The table below lists the volume per atom, elastic constant C11, elastic constant C44 and elastic constant C12 of 8 crystals that contain lanthanum. All values were calculated with RPBE in SIESTA.

| crystal | volume per atom (Å³) | C11 (GPa) | C44 (GPa) | C12 (GPa) |
|---|---|---|---|---|
| Sr2LaIn (Heusler) | 40.21 | 14.31 | 17.31 | 24 |
| Cs2LiLaCl6 (Fm-3m) | 33.53 | 26.86 | 10.10 | 15 |
| Cs2LaAgCl6 (Fm-3m) | 35.67 | 29.46 | 5.91 | 17 |
| SrLa2In (Heusler) | 36.99 | 29.77 | 24.05 | 30 |
| Cs2NaLaCl6 (Fm-3m) | 36.26 | 32.81 | 7.33 | 11 |
| LiLa2Rh2 (P4/mbm) | 23.93 | 68.41 | 17.48 | 54 |
| CsLaNF (R3m) | 24.17 | 96.19 | 12.69 | 40 |
| LaSc3O6 (R3) | 13.30 | 258.70 | 61.70 | 116 |

- Crystals with a higher elastic constant C11 mostly have a smaller volume per atom.
- SrLa2In and Cs2LiLaCl6 go against this. With 29.77 GPa, SrLa2In has the higher elastic constant C11 (for Cs2LiLaCl6 it is 26.86 GPa), but the volume per atom of SrLa2In, 36.99 Å³, is larger than that of Cs2LiLaCl6, 33.53 Å³.
- The largest volume per atom belongs to Sr2LaIn (40.21 Å³), and the smallest to LaSc3O6 (13.30 Å³).

Calculations of this kind say nothing about whether each of these crystals can be made, and some of them exist only on paper.